We calculated the net spin moment per atom and Fermi velocity of 6 crystals with the Heusler structure with WC, using PySCF. The table collects the results. The geometries come from an earlier relaxation with PBEsol, not from the method used for the values. The mean atomic mass is not a calculated result. It follows from the formula.

| crystal | net moment per atom (μB) | mean atomic mass (u) | mean Fermi velocity (×10⁵ m/s) |
|---|---|---|---|
| FeCo2Si | 1.4 | 50 | 3.4 |
| MnCo2Si | 1.2 | 50 | 5.2 |
| MnGaPd2 | 1.0 | 84 | 6.9 |
| PrTl2Cd | 0.7 | 166 | 0.8 |
| PrCdHg2 | 0.6 | 164 | 0.8 |
| PrCdAu2 | 0.6 | 162 | 1.1 |

Crystals with a higher mean atomic mass mostly have a smaller net spin moment per atom. Compare PrTl2Cd and PrCdAu2. The mean atomic mass of PrTl2Cd is higher, 166 u against 162 u, but its net spin moment per atom is larger: 0.7 μB against 0.6 μB.